### Results for crystals of space group R3c that contain oxygen: band gaps

Here we summarize WC calculations in FLEUR of the band gaps for 7 crystals of space group R3c that contain oxygen. All calculations start from structures relaxed with r2SCAN. The mean atomic mass is included for reference and follows from the formula, not from any calculation.

```
crystal	mean atomic mass (u)	band gap (eV)
AlBiO3	56.8	2.8
LiTaO3	47.2	3.9
VInO3	42.8	0.0
AlInO3	38.0	2.4
ZnGeO3	37.2	1.8
YScO3	36.4	4.5
ZnSiO3	28.3	3.8
```

We see no clear trend linking the band gap to the mean atomic mass in this set. The band gap spans from 0.0 eV for VInO3 to 4.5 eV for YScO3.